**Calculated band gaps of crystals that contain phosphorus**

The band gaps of 16 crystals that contain phosphorus were computed with PBE+D3 in GPAW. The table collects the results. All structures were first relaxed with r2SCAN. The column for mean atomic mass is derived from the formula alone.

```
crystal      structure  mean atomic mass (u)  band gap (eV)
BPO4               I-4                  17.6            7.6
AlPO4           P3_121                  20.3            5.9
AlPO4              I-4                  20.3            5.9
Al4BP5              Cm                  27.4            1.2
GaPO4              I-4                  27.4            4.9
Al4SbP3           Amm2                  40.3            0.4
Al2InP3           Pmm2                  43.6            1.5
Al2In2BP5           Cm                  44.9            0.8
BeCdSn2P4          I-4                  60.3            0.9
Al8In2Sb5P5         Cm                  60.5            0.5
GaInP2            Amm2                  61.6            1.0
In4BP5              Cm                  62.5            0.3
AlIn2AsP2           Cm                  65.6            0.9
Ga4In4As3P5       Amm2                  69.9            0.6
Al2In4Sb3P3         Cm                  81.0            0.0
In4SbP3           Amm2                  84.2            0.0
```

In the series BPO4 7.6 eV, AlPO4 (I-4) 5.9 eV, GaPO4 4.9 eV, the band gap decreases at every step. Crystals with a higher mean atomic mass mostly have a smaller band gap. GaInP2 and Al4SbP3 go against this tendency. The mean atomic mass of GaInP2 is higher (61.6 u against 40.3 u), yet its band gap is larger (1.0 eV against 0.4 eV). For the 4 crystals that contain oxygen, the mean band gap is 6.1 eV, against 0.7 eV for the rest.